Calculated maximum lasting d-shell moment and maximum instantaneous d-shell moment are given here for 18 crystals of space group P4/mmm. The method is PBEsol+DMFT, and the program is w2dynamics 1.1.5 on the bands of Quantum ESPRESSO 7.5. These calculations start from structures relaxed with PBEsol. The calculations assume a paramagnet at 600 K. The mean atomic mass is not a calculated result. It follows from the formula.

```json
[
  {"crystal": "V2AlFe3", "max. lasting moment of a d shell (μB)": 0.697, "max. instantaneous moment of a d shell (μB)": 1.83, "mean atomic mass (u)": 49},
  {"crystal": "Fe2Ni2Ir5Si", "max. lasting moment of a d shell (μB)": 1.200, "max. instantaneous moment of a d shell (μB)": 2.15, "mean atomic mass (u)": 122},
  {"crystal": "Mn3GaCo4", "max. lasting moment of a d shell (μB)": 3.295, "max. instantaneous moment of a d shell (μB)": 3.50, "mean atomic mass (u)": 59},
  {"crystal": "Fe2Ni2Pd5Si", "max. lasting moment of a d shell (μB)": 2.779, "max. instantaneous moment of a d shell (μB)": 2.91, "mean atomic mass (u)": 79},
  {"crystal": "NiAg", "max. lasting moment of a d shell (μB)": 0.437, "max. instantaneous moment of a d shell (μB)": 1.00, "mean atomic mass (u)": 83},
  {"crystal": "TiMnCo4Sn2", "max. lasting moment of a d shell (μB)": 3.552, "max. instantaneous moment of a d shell (μB)": 3.70, "mean atomic mass (u)": 72},
  {"crystal": "Mn4Co3Pt", "max. lasting moment of a d shell (μB)": 3.530, "max. instantaneous moment of a d shell (μB)": 3.69, "mean atomic mass (u)": 74},
  {"crystal": "NbV3", "max. lasting moment of a d shell (μB)": 0.423, "max. instantaneous moment of a d shell (μB)": 1.96, "mean atomic mass (u)": 61},
  {"crystal": "FeCo2Pt", "max. lasting moment of a d shell (μB)": 2.283, "max. instantaneous moment of a d shell (μB)": 2.63, "mean atomic mass (u)": 92},
  {"crystal": "Mn2Al3Co", "max. lasting moment of a d shell (μB)": 2.206, "max. instantaneous moment of a d shell (μB)": 2.73, "mean atomic mass (u)": 42},
  {"crystal": "SrCrO2", "max. lasting moment of a d shell (μB)": 3.771, "max. instantaneous moment of a d shell (μB)": 3.85, "mean atomic mass (u)": 43},
  {"crystal": "MnIr", "max. lasting moment of a d shell (μB)": 1.773, "max. instantaneous moment of a d shell (μB)": 2.63, "mean atomic mass (u)": 124},
  {"crystal": "V3W", "max. lasting moment of a d shell (μB)": 0.392, "max. instantaneous moment of a d shell (μB)": 1.92, "mean atomic mass (u)": 84},
  {"crystal": "NiAu2Sn", "max. lasting moment of a d shell (μB)": 0.146, "max. instantaneous moment of a d shell (μB)": 0.96, "mean atomic mass (u)": 143},
  {"crystal": "Fe6NiGe", "max. lasting moment of a d shell (μB)": 2.087, "max. instantaneous moment of a d shell (μB)": 2.46, "mean atomic mass (u)": 58},
  {"crystal": "MnCd2", "max. lasting moment of a d shell (μB)": 3.364, "max. instantaneous moment of a d shell (μB)": 3.50, "mean atomic mass (u)": 93},
  {"crystal": "Mn2CoPt", "max. lasting moment of a d shell (μB)": 2.306, "max. instantaneous moment of a d shell (μB)": 2.90, "mean atomic mass (u)": 91},
  {"crystal": "FeNiPd2", "max. lasting moment of a d shell (μB)": 2.886, "max. instantaneous moment of a d shell (μB)": 3.01, "mean atomic mass (u)": 82}
]
```

The table shows a tendency. As the maximum lasting d-shell moment grows, the maximum instantaneous d-shell moment mostly grows as well. Compare V2AlFe3 with NbV3. The maximum lasting d-shell moment of V2AlFe3 is larger: 0.697 μB against 0.423 μB. The maximum instantaneous d-shell moment of V2AlFe3 is smaller: 1.83 μB against 1.96 μB.

Some crystals in this set exist only on paper. Calculations of this kind cannot tell which ones can be made.